Calculated distance to the site's neighbours, gap between filled and empty levels and change in volume per atom for potassium-doped crystals

Below are the distance to the site's neighbours, gap between filled and empty levels and change in volume per atom of 14 potassium-doped crystals. All values come from PBEsol calculations run in VASP 6.6.1.

```
crystal       crystal structure                     defect  mean distance to neighbours (Å)  gap between filled and empty levels (eV)  change in volume (%)
Na3Ca2LiI2N2               Fmmm  K-doped, cell of 30 atoms                             2.60                                     0.000                 1.274
NaAuO2                     Cmcm  K-doped, cell of 32 atoms                             2.66                                     1.044                 4.146
SrH2                       Pnma  K-doped, cell of 24 atoms                             2.77                                     0.000                -1.089
BaO2                     I4/mmm  K-doped, cell of 24 atoms                             2.79                                     0.000                 0.207
CsF                   rock salt  K-doped, cell of 32 atoms                             2.81                                     5.353                -1.661
BaSrZrGeO6                F-43m  K-doped, cell of 40 atoms                             2.84                                     0.000                -0.405
RbMgH3         cubic perovskite  K-doped, cell of 40 atoms                             2.85                                     2.150                -0.801
Ba2HfTiO6                 Fm-3m  K-doped, cell of 40 atoms                             2.90                                     0.000                -0.320
Cs2AgBiBr6                Fm-3m  K-doped, cell of 40 atoms                             2.91                                     1.163                 3.719
AgCl                  rock salt  K-doped, cell of 32 atoms                             2.92                                     0.859                 2.690
BaSnO3         cubic perovskite  K-doped, cell of 35 atoms                             2.98                                     0.000                -0.192
CsCl                  rock salt  K-doped, cell of 32 atoms                             3.29                                     4.848                -1.483
BaMn2Sb2                 I4/mmm  K-doped, cell of 25 atoms                             3.57                                     0.000                -0.187
RbMo3Te3                 P6_3/m  K-doped, cell of 28 atoms                             3.68                                     0.000                -1.052
```

The data give no clear connection between distance to the site's neighbours and change in volume per atom. K-doped Ba2HfTiO6 and K-doped AgCl have nearly the same distance to the site's neighbours (2.90 Å and 2.92 Å) but clearly different change in volume per atom (-0.320 % and 2.690 %). Of the crystals in the table, K-doped RbMo3Te3 has the largest distance to the site's neighbours, at 3.68 Å, and K-doped Na3Ca2LiI2N2 has the smallest distance to the site's neighbours, at 2.60 Å.